For 13 crystals with the bcc structure, the Fermi velocity and density of states near the Fermi level were calculated with r2SCAN, using Quantum ESPRESSO 7.5, and are collected in the table that follows. It should be mentioned that the crystal structures had been relaxed with PBE before these values were calculated.

| crystal | mean Fermi velocity (×10⁵ m/s) | DOS within 0.2 eV of the Fermi level (states/eV per atom) |
|---|---|---|
| Ti | 3.0 | 2.2 |
| Ru | 3.8 | 1.9 |
| Hf | 3.9 | 1.9 |
| V | 4.1 | 1.6 |
| Nb | 5.9 | 1.4 |
| Ta | 6.0 | 1.3 |
| Pd | 4.7 | 1.3 |
| Pt | 7.4 | 0.9 |
| Co | 5.1 | 0.9 |
| Fe | 5.1 | 0.7 |
| Mo | 8.2 | 0.5 |
| W | 8.1 | 0.4 |
| Ag | 14.7 | 0.3 |

The density of states near the Fermi level ranges from 0.3 states/eV per atom for Ag to 2.2 states/eV per atom for Ti. A higher density of states near the Fermi level is generally accompanied by a lower Fermi velocity in this table. One exception is Ta. Its density of states near the Fermi level of 1.3 states/eV per atom exceeds the 0.7 states/eV per atom of Fe, while its Fermi velocity, at 6.0 ×10⁵ m/s, is higher than that of Fe, at 5.1 ×10⁵ m/s.